## Density of states near the Fermi level and outward shift of the neighbours computed for point defects in crystals that contain carbon

The table below lists the density of states near the Fermi level and outward shift of the neighbours of 9 point defects in crystals that contain carbon, calculated with r2SCAN in GPAW.

\begin{tabular}{lrrrr}
\hline
crystal & crystal structure & defect & DOS within 0.4 eV of the Fermi level (states/eV per atom) & mean outward shift of neighbours (Å) \\
\hline
Ge7C & P-43m & Ge vacancy (next to 4 Ge), cell of 31 atoms & 0.2 & -0.349 \\
Ta2VC3 & I4/mmm & Ta vacancy, cell of 29 atoms & 0.4 & 0.040 \\
Ge3C & R3m & C-on-Ge antisite (next to 3 C), cell of 28 atoms & 0.2 & -0.449 \\
Si2Ge3C & P3m1 & C-on-Si antisite (site 1 of 2), cell of 24 atoms & 0.1 & -0.266 \\
Si4GeC & P3m1 & Si vacancy (site 3 of 4), cell of 23 atoms & 0.2 & 0.271 \\
Si7C & P-43m & Si-on-C antisite, cell of 32 atoms & 0.0 & 0.349 \\
Ta2C & CdI2 type & C vacancy, cell of 26 atoms & 0.4 & 0.039 \\
Nb2AsC & P6\_3/mmc & As vacancy, cell of 31 atoms & 0.4 & 0.028 \\
Ge5C & P3m1 & C vacancy, cell of 23 atoms & 0.2 & -0.211 \\
\hline
\end{tabular}

The outward shift of the neighbours is largest for the Si-on-C antisite in Si7C and smallest for the C-on-Ge antisite in Ge3C, at 0.349 Å and -0.449 Å respectively. Knowing the density of states near the Fermi level of a crystal in this table says little about its outward shift of the neighbours. Split the table into the 5 crystals that contain germanium and the rest. The mean outward shift of the neighbours is -0.201 Å for the first group and 0.114 Å for the second.